Calculations with MACE-MPA-0+D3(BJ), performed in MACE, provide the mean nearest-neighbour distance and formation energy of 16 crystals of space group C2/c that contain oxygen, which are shown in the table.

| crystal | mean nearest-neighbour distance (Å) | formation energy (eV/atom) |
|---|---|---|
| YTaO4 | 1.9760 | -3.481 |
| LaTaO4 | 1.9959 | -3.478 |
| YNbO4 | 1.9761 | -3.315 |
| CaAl4O7 | 1.8045 | -3.255 |
| MgSiO3 | 1.7046 | -3.042 |
| Ta2O5 | 1.9074 | -3.032 |
| La2SO6 | 1.8858 | -3.025 |
| Li2ZrO3 | 2.0963 | -2.918 |
| Li2TaNbO6 | 1.9973 | -2.720 |
| Nb2O5 | 1.8796 | -2.710 |
| La2SeO6 | 1.9907 | -2.641 |
| SiGeO4 | 1.6574 | -2.355 |
| SnSiO4 | 1.7233 | -2.191 |
| NaSbO2 | 2.0791 | -1.728 |
| AuSbO4 | 1.9879 | -0.865 |
| AuAsO4 | 1.7822 | -0.857 |

The mean nearest-neighbour distance does not follow the formation energy in any evident way here. Grouping the table shows a difference in formation energy: a mean of -3.178 eV/atom for the 4 crystals that contain tantalum, and -2.409 eV/atom for the rest.